### Layer spacing and energy above the bulk of sheets that contain indium, computed values

All layer spacing and energy above the bulk values for the 7 sheets that contain indium below were calculated in the unnamed plane-wave code at the PBE+D3(BJ) level.

| crystal | form | layer spacing (Å) | energy above the bulk (J/m²) |
|---|---|---|---|
| In2Bi2As3Br3 | 3 layers | 9.87 | 0.512 |
| In6Te2Se3S | 2 layers | 8.48 | 0.312 |
| Al2GaInTeSe3 | 4 layers | 8.26 | 0.300 |
| GaIn2Se3 | 2 layers | 8.21 | 0.313 |
| Ga3InSe4 | 3 layers | 8.08 | 0.306 |
| GaInSeS | 2 layers | 8.02 | 0.327 |
| GaInS2 | 3 layers | 7.87 | 0.315 |

Across these entries, the energy above the bulk does not follow the layer spacing in any recognizable way. Of all the crystals in the table, In2Bi2As3Br3 shows the highest energy above the bulk (0.512 J/m²) and Al2GaInTeSe3 the lowest (0.300 J/m²).